# Data memo: density, mean nearest-neighbour distance and minimum direct gap of crystals of space group P-3m1

The table lists the density, mean nearest-neighbour distance and minimum direct gap of 13 crystals of space group P-3m1, calculated with PBEsol in GPAW 26.7.0.

| crystal | density (g/cm³) | mean nearest-neighbour distance (Å) | minimum direct gap (eV) |
|---|---|---|---|
| Cs5RbCl6 | 3.3 | 3.41 | 4.915 |
| KTlBr2 | 4.8 | 3.27 | 3.030 |
| BaMg2Sb2 | 4.5 | 3.00 | 1.530 |
| ScAgSe2 | 6.2 | 2.73 | 0.948 |
| Sc2Se3 | 4.5 | 2.63 | 1.794 |
| Y2SeO2 | 5.7 | 2.39 | 2.363 |
| Lu2SO2 | 9.1 | 2.32 | 3.038 |
| Ba3SrBi2O9 | 7.1 | 2.28 | 0.472 |
| Rb4PdPtC4 | 4.5 | 2.15 | 1.298 |
| TiTl2F6 | 6.6 | 2.11 | 3.816 |
| K2PtC2 | 4.3 | 2.09 | 0.945 |
| Rb4TiPtH12 | 3.6 | 2.01 | 0.918 |
| YScAl2O6 | 4.3 | 1.93 | 4.190 |

The minimum direct gap does not follow the mean nearest-neighbour distance in any clear way here. The minimum direct gap ranges from 0.472 eV for Ba3SrBi2O9 to 4.915 eV for Cs5RbCl6.